## Calculated minimum direct gaps for crystals that contain sulfur

We have now calculated the minimum direct gaps for 14 crystals that contain sulfur, using revPBE in ABINIT, and the results are collected in the table. All geometries come from an earlier relaxation with PBE. We did not calculate the mean atomic mass. It is simply worked out from the formula.

```
crystal      structure  minimum direct gap (eV)  mean atomic mass (u)
Y2GeS4           I-4m2                    1.470                    54
MgZnSeS            R3m                    1.959                    50
BaPt2S3       P4_12_12                    1.199                   104
ZnHgSeS            R3m                    0.250                    94
AgGaS2           I-42d                    1.014                    60
KLuS2             R-3m                    3.299                    70
Cd2SeS             R3m                    0.691                    84
Ru2Sb2TeS         P2_1                    0.787                   101
ZnCdSeS            R3m                    1.153                    72
CdPbS2            P3m1                    1.991                    96
ZnPb4Te3S2          Cm                    1.322                   134
NaLuS2            R-3m                    3.349                    66
Zn3Cd3Se2S4       P3m1                    0.789                    68
CsLuS2            R-3m                    2.915                    93
```

None of the other crystals reaches the minimum direct gap of NaLuS2, which is 3.349 eV, and none goes below that of ZnHgSeS, which is 0.250 eV. As far as this table goes, the minimum direct gap and the mean atomic mass look unrelated.

Splitting the table, we find a mean minimum direct gap of 3.188 eV for the 3 crystals that contain lutetium and 1.148 eV for the others. With a minimum direct gap of 1.959 eV for MgZnSeS and 1.991 eV for CdPbS2, the two are close, yet the mean atomic mass is 50 u for MgZnSeS and 96 u for CdPbS2.